## Comparing crystals that contain oxygen by minimum optical phonon frequency, formation energy and band gap

The table below lists the minimum optical phonon frequency, formation energy and band gap of 17 crystals that contain oxygen, all calculated with PBE in the unnamed code.

```
crystal     structure  min. optical phonon at Γ (cm⁻¹)  formation energy (eV/atom)  band gap (eV)
ZrSiO4       I4_1/amd                           139.26                     -3.1166            4.6
LuSc2AlO6          R3                           151.15                     -3.3061            4.4
ScAlO3           R-3c                          -203.66                     -3.1484            4.0
Ca2ZrTiO6        Pmm2                            74.12                     -3.1360            3.0
Gd2O3           P-3m1                            97.57                     -3.4108            2.9
Li2TaNbO6         R-3                          -124.09                     -2.6210            2.8
ZrHf2Pb3O9      P-3m1                          -126.97                     -2.4556            2.4
SrCaSn2O6       I-42m                          -141.58                     -2.1701            1.8
ZrHfGe2O6      P4/mmm                          -228.12                     -2.0610            1.4
Ba2ScTaO6      P4/mmm                          -113.72                     -3.1345            1.2
In2O3            C2/m                            60.76                     -1.4685            0.7
ZrRuPb2O6      P4/mmm                          -107.67                     -1.6514            0.0
KBa3Ru2O9    P6_3/mmc                           -62.92                     -1.8288            0.0
CaLaBi2O6       Fm-3m                          -266.06                     -1.5853            0.0
IrWO4          P2_1/c                          -151.86                     -1.3218            0.0
Zr2NbO6         P-3m1                           101.09                     -2.9756            0.0
InAgO            C2/m                           -44.39                     -0.3200            0.0
```

A quick scan shows that the formation energy ranges from -3.4108 eV/atom for Gd2O3 up to -0.3200 eV/atom for InAgO. As a general pattern, the band gap tends to be smaller where the formation energy is higher. Some crystals may not follow it. Exceptions do occur, such as ZrSiO4 compared with Gd2O3. With -3.1166 eV/atom against -3.4108 eV/atom, ZrSiO4 has the higher formation energy, but its band gap (4.6 eV) is larger than that of Gd2O3 (2.9 eV). Another counterexample comes from ZrHfGe2O6 and Zr2NbO6. If you look at the formation energy, ZrHfGe2O6 has the higher value (-2.0610 eV/atom against -2.9756 eV/atom). Now look at the band gap. Here ZrHfGe2O6 has 1.4 eV and Zr2NbO6 has 0.0 eV, so the band gap of ZrHfGe2O6 is larger than that of Zr2NbO6. Compare ScAlO3 and Ba2ScTaO6: their formation energy is nearly the same (-3.1484 eV/atom and -3.1345 eV/atom), but their band gap differs clearly (4.0 eV and 1.2 eV). If we average separately, the 3 crystals that contain scandium reach a mean formation energy of -3.1963 eV/atom, and the rest reach -2.1516 eV/atom.

Whenever a phonon frequency in the table is negative, read it as an imaginary frequency. This means that the structure, as given, is not stable.